Runs with r2SCAN in VASP 6.6.1 give the density, density of states near the Fermi level and mean nearest-neighbour distance of 12 crystals of space group Fd-3m shown below.

\begin{tabular}{lrrr}
\hline
crystal & density (g/cm³) & DOS within 0.2 eV of the Fermi level (states/eV per atom) & mean nearest-neighbour distance (Å) \\
\hline
Pd & 11.16 & 1.522 & 2.71 \\
ScAl & 3.10 & 1.117 & 2.93 \\
Nb & 8.25 & 0.959 & 2.86 \\
SiSe2 & 2.12 & 0.811 & 2.28 \\
NbW & 13.70 & 0.655 & 2.79 \\
MgCd & 5.37 & 0.352 & 3.02 \\
ZnCd & 7.96 & 0.337 & 2.89 \\
LiCd & 5.35 & 0.315 & 2.89 \\
CdCu & 9.14 & 0.252 & 2.75 \\
CdAg & 9.69 & 0.247 & 2.91 \\
ZnCu & 8.54 & 0.238 & 2.53 \\
LiAl & 1.77 & 0.134 & 2.75 \\
\hline
\end{tabular}

No clear trend links density to mean nearest-neighbour distance in this table. Of all entries, MgCd has the largest mean nearest-neighbour distance, 3.02 Å, and SiSe2 the smallest, 2.28 Å.